Tabulated maximum atomic spin moment and gap between filled and empty levels of point defects in crystals that contain oxygen

For 11 point defects in crystals that contain oxygen, the maximum atomic spin moment and gap between filled and empty levels were calculated with LDA+U in SIESTA 5.4.2. The values are collected in the following table. All calculations start from structures relaxed beforehand with PBE.

```
crystal     crystal structure                                             defect  max. spin moment of an atom (μB)  gap between filled and empty levels (eV)
NaCoO2                   R-3m                       Co vacancy, cell of 27 atoms                              0.35                                     0.248
MgZnH4O4                    –                  Li-doped, sheet, cell of 40 atoms                              0.09                                     0.000
FeAgMo2O8                  P2                  Cu interstitial, cell of 25 atoms                              4.09                                     0.238
SrTiO3       cubic perovskite                         Cr-doped, cell of 40 atoms                              2.32                                     0.000
Li2Mn3CdO8               R-3m                       Li vacancy, cell of 27 atoms                              3.13                                     0.000
BaTiO3                 C222_1  Ti-on-Ba antisite (site 1 of 2), cell of 30 atoms                              0.94                                     0.035
ZnBeO2                   P3m1                         Cu-doped, cell of 36 atoms                              0.66                                     0.705
CrAgO2                   R-3m                         Zn-doped, cell of 28 atoms                              2.91                                     0.000
MnSiO4                   Cmmm                         Fe-doped, cell of 36 atoms                              3.53                                     0.000
NaFeO2                   C2/m                         Ca-doped, cell of 32 atoms                              4.17                                     0.070
LiCuAg6O4                I222                          N-doped, cell of 24 atoms                              0.35                                     0.020
```

The gap between filled and empty levels and the maximum atomic spin moment show no clear relation in this table.